### Calculated effective hole mass, minimum direct gap, effective electron mass and density of crystals that contain barium

We calculate the effective hole mass, minimum direct gap, effective electron mass and density of 6 crystals that contain barium with PBE, using GPAW 26.7.0, and collect the results in the table below.

| crystal | structure | hole mass (mₑ) | minimum direct gap (eV) | electron mass (mₑ) | density (g/cm³) |
|---|---|---|---|---|---|
| Ba3Ta2CdO9 | P-3m1 | 1.4 | 3.636 | 0.971 | 7.6 |
| BaSnF4 | P2_1 | 3.1 | 4.269 | 0.967 | 4.7 |
| BaCaTi2O6 | Amm2 | 1.3 | 2.620 | 0.799 | 4.8 |
| BaTe | rock salt | 0.4 | 1.996 | 0.371 | 5.0 |
| BaMg2AsP | P4mm | 0.5 | 1.244 | 0.353 | 3.3 |
| Ba2SrSn3O9 | P-3m1 | 1.0 | 0.808 | 0.153 | 6.7 |

Across the table, the density does not follow the effective electron mass in any clear way.

PBE usually gives volumes slightly larger than measured, and hence densities slightly too low.